**Results for crystals that contain sulfur (density, volume per atom and minimum direct gap)**

What follows are calculated density, volume per atom and minimum direct gap for 7 crystals that contain sulfur. I did the calculations in the unnamed code at the PBEsol+U level. The mean atomic mass I list is simply worked out from the formula of each crystal.

| crystal | density (g/cm³) | volume per atom (Å³) | minimum direct gap (eV) | mean atomic mass (u) |
|---|---|---|---|---|
| Li2S (P6_3/mmc) | 1.9 | 13.68 | 3.4 | 15.3 |
| BaZnSO (Cmcm) | 5.5 | 18.94 | 2.5 | 62.7 |
| LiCuS (half-Heusler) | 4.1 | 14.00 | 1.6 | 34.2 |
| CdZnS2 (R3m) | 4.6 | 21.95 | 1.3 | 60.5 |
| Cu2S (Cmcm) | 5.5 | 16.00 | 1.0 | 53.1 |
| Zr2HfTiS8 (P-4m2) | 4.7 | 19.44 | 0.7 | 55.4 |
| ZrSO (P4/nmm) | 5.7 | 13.42 | 0.6 | 46.4 |

The density ranges from 1.9 g/cm³ for Li2S up to 5.7 g/cm³ for ZrSO. There is a loose tendency for crystals with a higher density to have a smaller minimum direct gap. Compare BaZnSO with CdZnS2. The density of BaZnSO is 5.5 g/cm³, that of CdZnS2 4.6 g/cm³, but the minimum direct gap of BaZnSO, 2.5 eV, is larger than that of CdZnS2, 1.3 eV.